## Young's modulus, formation energy and minimum direct gap for crystals of space group I4/mmm that contain hydrogen

Listed here are 6 crystals of space group I4/mmm that contain hydrogen with their Young's modulus, formation energy and minimum direct gap. I obtained every value from PBEsol calculations run in GPAW 26.7.0.

```
crystal   Young's modulus (GPa)  formation energy (eV/atom)  minimum direct gap (eV)
K2MgH2F2                     53                     −1.6983                     4.67
Li2NiH4                      45                     −0.2726                     0.81
Li2PtH4                      43                     −0.4389                     2.21
Li2PdH4                      38                     −0.3415                     2.00
Na2PtH4                      34                     −0.3752                     2.06
K2PtH4                       23                     −0.4181                     2.63
```

There is no evident tendency linking Young's modulus and formation energy among these entries. The 3 crystals that contain platinum have a mean Young's modulus of 33 GPa, against 45 GPa for the others. Down the group, the Young's modulus drops steadily: Li2PtH4 43 GPa, Na2PtH4 34 GPa, K2PtH4 23 GPa.